# Elastic constant C11, shear modulus and volume per atom of crystals of three elements

Below are the elastic constant C11, shear modulus and volume per atom of 15 crystals of three elements. They were calculated with SIESTA, using vdW-DF-C09.

```
crystal               C11 (GPa)  shear modulus (GPa)  volume per atom (Å³)
MgGeN2 (R-3m)            439.22                155.7                  9.75
LiZnN (half-Heusler)     355.04                116.8                  9.66
GaBP2 (R3m)              209.15                 77.9                 16.03
ZrNF (half-Heusler)      433.55                 71.3                 11.54
NiH2O2 (P-3m1)           189.92                 49.7                  7.20
SrGa2P2 (P6_3/mmc)       126.05                 45.4                 22.31
CaSn3Se4 (Pm-3m)         137.33                 30.2                 27.11
GaAlSb2 (R3m)             97.05                 29.3                 29.46
MoSnS4 (P-6m2)           188.20                 28.4                 19.51
ZrSnSe4 (P-3m1)          115.27                 25.1                 25.38
NbSn3S8 (P-3m1)          120.74                 23.5                 21.86
YH2F (P4/mmm)            103.03                 19.8                 19.32
Zn2AsI (R3m)              92.04                 14.4                 26.10
Cs2ClF (P4/mbm)           41.58                 12.2                 29.39
RbTlH2 (P4/mmm)           57.62                 12.1                 20.08
```

MgGeN2 had the highest shear modulus in the table (155.7 GPa), and RbTlH2 had the lowest shear modulus (12.1 GPa). A higher elastic constant C11 generally went together with a higher shear modulus.

Against this tendency, the shear modulus of NbSn3S8 (23.5 GPa) was lower than that of GaAlSb2 (29.3 GPa), even though its elastic constant C11 was higher (120.74 GPa against 97.05 GPa). Although MgGeN2 and ZrNF were nearly matched in elastic constant C11 (439.22 GPa against 433.55 GPa), the shear modulus came out at 155.7 GPa for MgGeN2 and 71.3 GPa for ZrNF.